Each row of the table is one of 6 sheets that contain nitrogen, and the columns give its mean nearest-neighbour distance, minimum direct gap, energy above the bulk and layer spacing. The numbers were calculated in the unnamed code with rVV10.

```
crystal	form	mean nearest-neighbour distance (Å)	minimum direct gap (eV)	energy above the bulk (J/m²)	layer spacing (Å)
Ge4NClF4	2 layers	1.99	1.85	0.4	5.27
AgNO2	2 layers	1.48	1.64	0.5	3.56
AlN	4 layers	1.81	2.92	0.6	3.02
Ge2BrN	2 layers	2.20	1.18	0.3	10.71
PdN2O6	2 layers	1.35	1.44	0.4	4.59
FeSn2C6N6	2 layers	1.37	3.34	0.6	5.45
```

FeSn2C6N6 has the largest minimum direct gap in the table, at 3.34 eV. The smallest minimum direct gap belongs to Ge2BrN, at 1.18 eV. As a rule, the energy above the bulk is higher where the minimum direct gap is larger. This is a tendency, not a strict law. Compare Ge4NClF4 with AgNO2. Although Ge4NClF4 has the larger minimum direct gap (1.85 eV, against 1.64 eV), its energy above the bulk of 0.4 J/m² is lower than the 0.5 J/m² of AgNO2.